Calculated work function and density of states near the Fermi level of films with (110) faces

The work function and density of states near the Fermi level of 9 films with (110) faces were obtained from PBE+D3(BJ) calculations run in VASP, and the results are tabulated here. Structural relaxation had been done beforehand with PBEsol.

| crystal | crystal structure | film | work function (eV) | DOS within 0.2 eV of the Fermi level (states/eV per atom) |
|---|---|---|---|---|
| Cu(110) | – | 11 Å, Cu at the surface | 4.368 | 0.28 |
| LiZn(110) | CsCl type | 4.3 Å | 2.962 | 0.57 |
| Cu7Sb2(110) | – | 11 Å, Sb at the surface | 3.964 | 0.31 |
| Au(110) | bcc | 4.6 Å | 5.327 | 0.31 |
| Cu7Ag2(110) | – | 11 Å, Ag at the surface | 4.145 | 0.29 |
| ZnCu(110) | CsCl type | 8.2 Å | 4.608 | 0.34 |
| Li2ZnGe(110) | F-43m | 6.5 Å | 3.902 | 0.35 |
| Si2GeC(110) | Pmn2_1 | 9.2 Å | 4.293 | 0.23 |
| BaCaSi4(110) | C222_1 | 19.5 Å | 2.679 | 0.26 |

Sorting the crystals by work function did not bring the densities of states near the Fermi level into any clear order. A mean density of states near the Fermi level of 0.42 states/eV per atom was found for the 3 crystals that contain zinc, compared with 0.28 states/eV per atom for the remaining ones. The highest density of states near the Fermi level in the table, 0.57 states/eV per atom, was found for LiZn(110). The lowest, 0.23 states/eV per atom, was found for Si2GeC(110).